The table lists change in volume per atom, distance to the site's neighbours and maximum gap near the Fermi level for 18 gallium-doped crystals, all calculated with PBEsol in Quantum ESPRESSO 7.5.

| crystal | crystal structure | defect | change in volume (%) | mean distance to neighbours (Å) | max. gap near the Fermi level (eV) |
|---|---|---|---|---|---|
| LiCd5O3F5 | R3m | Ga-doped, cell of 28 atoms | −3.595 | 1.891 | 0.375 |
| AlInAs2 | P-4m2 | Ga-doped, cell of 32 atoms | −1.324 | 2.469 | 0.667 |
| Y3Sc3InN7 | R3m | Ga-doped, cell of 42 atoms | −0.466 | 2.290 | 0.443 |
| AlP | zinc blende | Ga-doped, cell of 32 atoms | −0.109 | 2.364 | 1.453 |
| Si5Ge3 | P-43m | Ga-doped, cell of 32 atoms | 0.385 | 2.413 | 0.303 |
| SiGeSn2O8 | Cmmm | Ga-doped, cell of 48 atoms | 0.603 | 1.999 | 1.533 |
| AlF3 | R-3c | Ga-doped, cell of 32 atoms | 0.669 | 1.880 | 6.984 |
| SiGeO4 | Pmmm | Ga-doped, cell of 36 atoms | 0.710 | 1.917 | 3.142 |
| MgZn3O4 | I-42m | Ga-doped, cell of 32 atoms | 0.746 | 1.892 | 1.158 |
| Na2GeO3 | Cmc2_1 | Ga-doped, cell of 36 atoms | 0.752 | 1.847 | 2.953 |
| Ge2SiN4 | I-42d | Ga-doped, cell of 28 atoms | 0.779 | 1.910 | 2.448 |
| SiSnC2 | P3m1 | Ga-doped, cell of 32 atoms | 0.842 | 2.067 | 1.266 |
| ScZnInO4 | R3m | Ga-doped, cell of 28 atoms | 0.848 | 1.915 | 1.826 |
| GeO2 | P4_2/mnm | Ga-doped, cell of 24 atoms | 1.245 | 1.953 | 1.784 |
| ScNbSi2O8 | I-4m2 | Ga-doped, cell of 36 atoms | 2.052 | 1.796 | 2.910 |
| BeF2 | P6_222 | Ga-doped, cell of 27 atoms | 2.790 | 1.971 | 4.133 |
| SiN2 | Pa-3 | Ga-doped, cell of 24 atoms | 2.849 | 2.009 | 4.539 |
| Si3GeO8 | Cmmm | Ga-doped, cell of 24 atoms | 3.452 | 1.928 | 3.628 |

On the whole, maximum gap near the Fermi level and change in volume per atom rise together. Where the maximum gap near the Fermi level is larger, the change in volume per atom is mostly larger too. Compared with Ga-doped GeO2, Ga-doped AlF3 has a larger maximum gap near the Fermi level, 6.984 eV against 1.784 eV, and nevertheless a smaller change in volume per atom, 0.669 % against 1.245 %. One more exception: Ga-doped SiGeO4 has a larger maximum gap near the Fermi level than Ga-doped SiSnC2 (3.142 eV against 1.266 eV), and yet its change in volume per atom of 0.710 % is smaller than Ga-doped SiSnC2's 0.842 %. Mean maximum gap near the Fermi level: 3.831 eV for the 3 crystals that contain fluorine, 2.004 eV for all others.